This table gives calculated band gap and electron affinity for 6 sheets that contain boron. The calculations used rev-vdW-DF2 and were run in Quantum ESPRESSO 7.5.

| crystal | form | band gap (eV) | electron affinity (eV) |
|---|---|---|---|
| BAs | 4 layers | 0.558 | 5.088 |
| BP | single layer | 0.923 | 4.319 |
| B3P2N | 2 layers | 0.356 | 4.290 |
| B2O3 | 4 layers | 4.760 | 2.601 |
| InB2N3 | single layer | 3.011 | 2.410 |
| BN | turned 180°, B over B | 4.127 | 1.899 |

On the whole, the band gap drops as the electron affinity rises, though not in every case. BAs and B3P2N are an exception. BAs has a larger electron affinity than B3P2N (5.088 eV and 4.290 eV), but a larger band gap (0.558 eV and 0.356 eV).